## Calculated effective hole mass and effective electron mass for crystals that contain arsenic

The table gives calculated values of the effective hole mass and effective electron mass for 11 crystals that contain arsenic. The calculations were done in FLEUR MaX-R8.1 with WC. Before these calculations, the crystal structures were relaxed with PBE, which is another method. The mean atomic mass does not come from the calculations, since it is fixed by the chemical formula.

```
crystal             hole mass (mₑ)  mean atomic mass (u)  electron mass (mₑ)
Al4AsP3 (Amm2)               0.298                    34                0.30
Li4Zn4AsP3 (P-43m)           0.182                    38                0.24
Al2AsP (R3m)                 0.270                    40                0.32
Li4Zn4As3P (P-43m)           0.119                    45                0.05
Al4SbAs3 (P-43m)             0.182                    57                0.12
Al2GaAs3 (P3m1)              0.151                    58                0.06
Mg2AsI (R3m)                 0.304                    63                0.15
AlIn2AsP2 (P3m1)             0.132                    66                0.06
Cs2AgAsCl6 (Fm-3m)           0.441                    66                0.33
BaSr2AsP (P4mm)              2.855                    84                0.27
BaCd2AsP (P4mm)              0.331                    94                0.21
```

The effective hole mass and the effective electron mass seem to follow each other: in most cases, a crystal with a larger effective hole mass also has a larger effective electron mass. BaCd2AsP departs from this tendency: its effective hole mass is larger than that of Al2AsP (0.331 mₑ against 0.270 mₑ), yet its effective electron mass is smaller (0.21 mₑ against 0.32 mₑ).

Mg2AsI and Li4Zn4AsP3 also go against the tendency. Although Mg2AsI has a larger effective hole mass than Li4Zn4AsP3, at 0.304 mₑ versus 0.182 mₑ, the effective electron mass of Mg2AsI is smaller, with 0.15 mₑ against 0.24 mₑ for Li4Zn4AsP3. Among these crystals, the effective hole mass is largest for BaSr2AsP (2.855 mₑ) and smallest for Li4Zn4As3P (0.119 mₑ).